For this exercise I calculated the outward shift of the neighbours and maximum shift of a host atom of 8 point defects in crystals that contain iron with MACE-MPA-0, running MACE, and collected the results in the table below.

| crystal | crystal structure | defect | mean outward shift of neighbours (Å) | max. shift of a host atom (Å) |
|---|---|---|---|---|
| Cr2FeS4 | spinel | Fe vacancy, cell of 27 atoms | 0.050 | 0.068 |
| VAlFeCo | F-43m | Co-on-Fe antisite, cell of 32 atoms | 0.016 | 0.029 |
| FeNi | P4/mmm | Ni-on-Fe antisite, cell of 32 atoms | -0.010 | 0.022 |
| ZrFe4P2 | P4_2/mnm | Fe vacancy, cell of 27 atoms | -0.036 | 0.191 |
| FeCo | R-3m | Fe vacancy, cell of 31 atoms | -0.043 | 0.057 |
| AlFe2BiO6 | R3 | Al-on-Fe antisite (site 1 of 2), cell of 40 atoms | -0.095 | 0.137 |
| LaFeBi2O6 | R3 | Fe-on-Bi antisite (site 1 of 2), cell of 30 atoms | -0.216 | 0.309 |
| BaFe2As2 | I4/mmm | As vacancy, cell of 24 atoms | -0.241 | 0.247 |

As a rule, where the outward shift of the neighbours is larger, the maximum shift of a host atom is smaller. Among the exceptions I count the Fe vacancy in Cr2FeS4 and the Ni-on-Fe antisite in FeNi. Here the crystal with the larger outward shift of the neighbours, the Fe vacancy in Cr2FeS4 (0.050 Å against -0.010 Å), has the larger maximum shift of a host atom (0.068 Å against 0.022 Å). The outward shift of the neighbours ranges from -0.241 Å for the As vacancy in BaFe2As2 up to 0.050 Å for the Fe vacancy in Cr2FeS4.